# Crystals of space group P321: band gaps

This table gives calculated values of the band gaps for 8 crystals of space group P321. The calculations were carried out with LAK in VASP. The atomic positions and cell shapes were optimized in advance with another method, r2SCAN. The mean atomic mass is derived from the composition given by the formula, not from any calculation.

```
crystal  band gap (eV)  mean atomic mass (u)
LiAu2F6           0.00                 57.21
HfGeO4            4.40                 52.52
GeSnO4            2.96                 42.56
LiIn2F6           0.00                 38.95
TiGeO4            4.48                 30.75
LiCu2F6           0.00                 27.56
SiGeO4            4.58                 27.45
Na2LiF6           0.00                 18.55
```

Although HfGeO4 and TiGeO4 are almost equal in band gap, at 4.40 eV and 4.48 eV, their mean atomic mass differs markedly: 52.52 u against 30.75 u. For the crystals listed, the band gap and the mean atomic mass appear to vary independently of each other. The 4 crystals that contain germanium have a mean band gap of 4.11 eV, compared with 0.00 eV for the others.